# Data on films with (11-20) faces: surface energy, mean nearest-neighbour distance and band gap

This table collects calculated surface energy, mean nearest-neighbour distance and band gap for 9 films with (11-20) faces, obtained with PBE as implemented in the unnamed code.

| crystal | crystal structure | film | surface energy (J/m²) | mean nearest-neighbour distance (Å) | band gap (eV) |
|---|---|---|---|---|---|
| TiNbAlC(11-20) | P6_3mc | 6.2 Å | 2.5 | 2.225 | 0.000 |
| TaN(11-20) | WC type | 4.4 Å | 3.2 | 2.118 | 0.000 |
| SiGe2Pb(11-20) | R3m | 10.6 Å | 0.6 | 2.514 | 0.000 |
| Hg5Te2S3(11-20) | R3m | 8.8 Å | 0.0 | 2.557 | 0.925 |
| Al2Ga2SbAs3(11-20) | R3m | 8.3 Å | 0.5 | 2.491 | 0.988 |
| NbN(11-20) | WC type | 4.4 Å | 2.9 | 2.118 | 0.000 |
| GaInAs2(11-20) | R3m | 10.6 Å | 0.5 | 2.523 | 0.709 |
| LiGaTe2(11-20) | R3m | 15.4 Å | 0.1 | 2.604 | 0.437 |
| InBi(11-20) | NiAs type | 4.3 Å | 0.2 | 3.142 | 0.000 |

Of all entries, TaN(11-20) has the highest surface energy (3.2 J/m²) and Hg5Te2S3(11-20) the lowest (0.0 J/m²). In general, a higher surface energy goes with a smaller mean nearest-neighbour distance in this table, though not in every case. This does not hold for InBi(11-20) and Hg5Te2S3(11-20). The surface energy of InBi(11-20) is higher (0.2 J/m² against 0.0 J/m²), while its mean nearest-neighbour distance is larger (3.142 Å against 2.557 Å).